# Table of effective hole mass and minimum direct gap for crystals of space group Cm

6 crystals of space group Cm with their effective hole mass and minimum direct gap, calculated with PBE+D3(BJ) in VASP. Before these calculations, all structures were relaxed with PBE. Unlike the other columns, mean atomic mass follows directly from the formula. Whether each of these crystals can be made is not shown by such calculations, and some are known only on paper.

\begin{tabular}{lrrr}
\hline
crystal & hole mass (mₑ) & minimum direct gap (eV) & mean atomic mass (u) \\
\hline
Si4GeC5 & 0.467 & 2.00 & 24.50 \\
Na4GeCS6 & 3.034 & 1.40 & 30.75 \\
Al5Sb2As2P & 0.337 & 1.16 & 55.92 \\
Cd5Pb3Te8 & 0.799 & 1.14 & 137.78 \\
Zn3Cd5Te8 & 0.162 & 0.69 & 111.19 \\
Al2Ga2InAs5 & 0.101 & 0.48 & 68.28 \\
\hline
\end{tabular}

The largest effective hole mass belongs to Na4GeCS6 at 3.034 mₑ, the smallest effective hole mass to Al2Ga2InAs5 at 0.101 mₑ. Mostly, a crystal with a larger minimum direct gap also has a larger effective hole mass. Si4GeC5 and Na4GeCS6 go against this. Si4GeC5 has the larger minimum direct gap (2.00 eV against 1.40 eV) but a smaller effective hole mass (0.467 mₑ against 3.034 mₑ).